Properties of bismuth-doped crystals: substitution energy, distance to the site's neighbours and change in volume per atom

Listed here are substitution energy, distance to the site's neighbours and change in volume per atom for 14 bismuth-doped crystals. The values were obtained from calculations with SevenNet-l3i5 in SevenNet.

```
crystal,crystal structure,defect,substitution energy (eV),mean distance to neighbours (Å),change in volume (%)
TiMoN2,P-6,"Bi-doped, cell of 36 atoms",4.304,2.396,4.389
FeCo,CsCl type,"Bi-doped, cell of 32 atoms",0.872,2.614,3.652
TaNb2C3,P2/m,"Bi-doped, cell of 24 atoms",7.640,2.373,3.596
PtIrSi2,Pmn2_1,"Bi-doped, cell of 32 atoms",2.126,2.846,3.085
Hf3SnO8,Immm,"Bi-doped, cell of 24 atoms",8.084,2.236,3.060
ZrHfN2,P-3m1,"Bi-doped, cell of 32 atoms",6.771,2.510,2.350
ZrHfO4,P-4m2,"Bi-doped, cell of 24 atoms",7.433,2.227,2.327
SrHfO3,I4/mcm,"Bi-doped, cell of 40 atoms",8.654,2.225,2.229
Cd3Hg2Te5,R3m,"Bi-doped, cell of 30 atoms",1.218,3.061,1.381
Hf2SiSnO8,I-4m2,"Bi-doped, cell of 48 atoms",2.752,2.085,1.335
Sn3Pb4Se5S2,Imm2,"Bi-doped, cell of 28 atoms",0.370,3.014,0.716
SnPb2Se3,P-3m1,"Bi-doped, cell of 24 atoms",0.400,3.021,0.613
SrO,rock salt,"Bi-doped, cell of 32 atoms",4.228,2.629,0.448
PbTe,rock salt,"Bi-doped, cell of 32 atoms",0.495,3.223,-0.104
```

The distance to the site's neighbours ranges from 2.085 Å for Bi-doped Hf2SiSnO8 to 3.223 Å for Bi-doped PbTe. Where the substitution energy is higher, the distance to the site's neighbours is usually smaller. One exception is given by Bi-doped TaNb2C3 and Bi-doped Hf2SiSnO8, with values of substitution energy of 7.640 eV and 2.752 eV and values of distance to the site's neighbours of 2.373 Å and 2.085 Å. Here the crystal with the higher substitution energy, Bi-doped TaNb2C3, has the larger distance to the site's neighbours. Among the listed crystals, 3 contain lead. Their mean distance to the site's neighbours is 3.086 Å, compared with 2.473 Å for the rest. The defect energies refer to the pure elements as the source and sink of exchanged atoms. The defects are neutral.